# Calculated maximum zone-centre phonon frequency without LO shift, minimum optical phonon frequency and density for crystals of space group Pmm2

Entries: 11 crystals of space group Pmm2. Columns: maximum zone-centre phonon frequency without LO shift, minimum optical phonon frequency and density, as calculated with PET-OMAD-S in UPET 0.3.1. Only the mean atomic mass is not computed here. It is derived from the formula.

```
crystal    mean atomic mass (u)  max. phonon at Γ, no LO shift (cm⁻¹)  min. optical phonon at Γ (cm⁻¹)  density (g/cm³)
Y2AlBN4                    34.0                                   932                             -466              4.6
ZrHf3Si4                   92.4                                   359                             -100              8.8
Ti5Nb                      55.4                                   218                              -91              5.5
NbRuN2                     55.5                                   588                              -53              8.6
Pb3SbP                    154.9                                   197                               30              7.7
ScTaGa2                    91.3                                   265                               32              8.6
ZrHf2Nb                   135.3                                   160                               38             10.8
In8SbAs6P                  95.1                                   296                               44              5.5
Al4SbAs2N                  49.2                                   444                               54              4.1
Ga8SbAs6P                  72.5                                   335                               64              5.2
Al8SbAs6P                  51.1                                   393                               73              3.6
```

ZrHf2Nb has the highest density (10.8 g/cm³), Al8SbAs6P the lowest (3.6 g/cm³). Where the density is higher, the mean atomic mass is higher in most cases. Not every pair follows this. For ZrHf3Si4 the density is 8.8 g/cm³, for Pb3SbP it is 7.7 g/cm³, yet the mean atomic mass of ZrHf3Si4, at 92.4 u, is lower than the 154.9 u of Pb3SbP. Although the atoms of Pb3SbP are heavier than those of ZrHf3Si4, each takes up 33.56 Å³ against 17.34 Å³. Since density is mean atomic mass divided by volume per atom, that is the full reason Pb3SbP is less dense. Averaged over the 3 crystals that contain aluminium, the density is 4.1 g/cm³, against 7.6 g/cm³ for the remaining ones. Where the table gives a negative frequency, the mode is imaginary. This form of the structure is thus not stable.